Overview of the calculated maximum shift of a host atom, defect formation energy and outward shift of the neighbours of point defects in crystals that contain germanium

The table lists the calculated maximum shift of a host atom, defect formation energy and outward shift of the neighbours of 12 point defects in crystals that contain germanium. All values were obtained with PET-OMat-S in UPET.

```
crystal    crystal structure                                                       defect  max. shift of a host atom (Å)  defect formation energy (eV)  mean outward shift of neighbours (Å)
SiGe2                   P3m1                   Si vacancy (site 4 of 4), cell of 47 atoms                            2.1                         2.351                                  −0.6
Si4Ge3C                P-43m                           C-on-Si antisite, cell of 64 atoms                            0.4                         2.310                                  −0.4
SnGeSiC                 P3m1                                 Ge vacancy, cell of 35 atoms                            0.4                         1.903                                  −0.3
Ge3As4                 P-43m                                 As vacancy, cell of 27 atoms                            0.3                         1.374                                  −0.3
Si5GeSn2                  Cm                   Si vacancy (site 3 of 3), cell of 31 atoms                            0.7                         1.653                                  −0.3
TiNiGe                  Pnma                                 Ge vacancy, cell of 23 atoms                            0.2                         2.976                                  −0.1
Ca3Al2Ge2               Immm                   Ca vacancy (7-fold site), cell of 34 atoms                            0.5                         2.057                                  −0.1
HfTiSi3Ge                 Cm   Si vacancy (next to 1 Ge, 1 Si and 4 Ti), cell of 23 atoms                            0.3                         0.621                                   0.0
CoNiGe2               Pmn2_1                          Ni-on-Co antisite, cell of 32 atoms                            0.1                        −0.186                                   0.0
BeGeAs2                 P3m1                          As-on-Ge antisite, cell of 36 atoms                            0.0                         0.761                                   0.0
MnCo2Ge              Heusler                          Ge-on-Co antisite, cell of 32 atoms                            0.1                         2.323                                   0.1
Pt2SiGe                 Pmma  Ge-on-Pt antisite (next to 2 Ge and 4 Si), cell of 32 atoms                            0.1                         2.820                                   0.1
```

The maximum shift of a host atom ranges from 0.0 Å for the As-on-Ge antisite in BeGeAs2 to 2.1 Å for the Si vacancy in SiGe2. The maximum shifts of a host atom and outward shifts of the neighbours in the table are broadly anticorrelated: crystals with a larger maximum shift of a host atom mostly show a smaller outward shift of the neighbours. One deviation from the trend is found when the Ca vacancy in Ca3Al2Ge2 is compared with the As vacancy in Ge3As4: with a larger maximum shift of a host atom (0.5 Å against 0.3 Å), the Ca vacancy in Ca3Al2Ge2 nevertheless has an outward shift of the neighbours that is larger (−0.1 Å against −0.3 Å). The Si vacancy in Si5GeSn2 and the C-on-Si antisite in Si4Ge3C constitute a further exception. The maximum shift of a host atom of the Si vacancy in Si5GeSn2 (0.7 Å) is larger than that of the C-on-Si antisite in Si4Ge3C (0.4 Å), but its outward shift of the neighbours (−0.3 Å) is larger than that of the C-on-Si antisite in Si4Ge3C (−0.4 Å). All defects were treated as neutral. Their energies are given for exchange of atoms with the pure elements.